Table of densities of states near the Fermi level for crystals of space group R-3m

Below, the densities of states near the Fermi level are listed for 9 crystals of space group R-3m. These values were obtained from calculations with LDA (VWN) in FLEUR. Before these calculations, the structures were relaxed with PBE. The mean atomic mass is not a result of the calculations but follows directly from the formula.

| crystal | DOS within 0.2 eV of the Fermi level (states/eV per atom) | mean atomic mass (u) |
|---|---|---|
| La2AgAu4Pb | 0.40 | 172.60 |
| Nb3VN4 | 0.62 | 48.21 |
| In2Ni3Cu3 | 0.54 | 74.54 |
| La2AlAgAu4 | 0.51 | 150.07 |
| Ni3Cu3Sn2 | 0.43 | 75.52 |
| ZrNb3N4 | 0.44 | 53.25 |
| Li5Sn2 | 0.18 | 38.87 |
| ZrWN2 | 0.47 | 75.77 |
| TiNb3N4 | 0.47 | 47.83 |

The highest density of states near the Fermi level in the table is found for Nb3VN4 (0.62 states/eV per atom), and the lowest for Li5Sn2 (0.18 states/eV per atom). In this table, the density of states near the Fermi level does not follow the mean atomic mass in any clear way.